**Results for crystals of space group I4/mmm: elastic constant C33 and elastic constant C44**

The table below lists the elastic constant C33 and elastic constant C44 of 11 crystals of space group I4/mmm, calculated with PBE in the unnamed plane-wave code.

| crystal | C33 (GPa) | C44 (GPa) |
|---|---|---|
| In4Ag | 49 | 4.3 |
| K3Na2Br5 | 33 | 6.2 |
| Ba4TaNbAl2O12 | 211 | 116.8 |
| Cs2RbCl3 | 28 | 4.3 |
| Y2InTl5 | 64 | 18.1 |
| LiAgS | 50 | 1.3 |
| Co2Au | 198 | 81.2 |
| YScSi | 179 | 45.2 |
| Sr4TaNbAl2O12 | 260 | 107.4 |
| Sn | 40 | 12.4 |
| Sr4Hf3O10 | 265 | 68.2 |

The elastic constant C44 and the elastic constant C33 tend to move together in this table, although not every pair of crystals follows the pattern. K3Na2Br5 and LiAgS go against this tendency. The elastic constant C44 is 6.2 GPa for K3Na2Br5 and 1.3 GPa for LiAgS, so it is higher for K3Na2Br5, but the elastic constant C33 of K3Na2Br5 is lower: 33 GPa compared with 50 GPa. The highest elastic constant C33 in the table belongs to Sr4Hf3O10 and the lowest elastic constant C33 to Cs2RbCl3.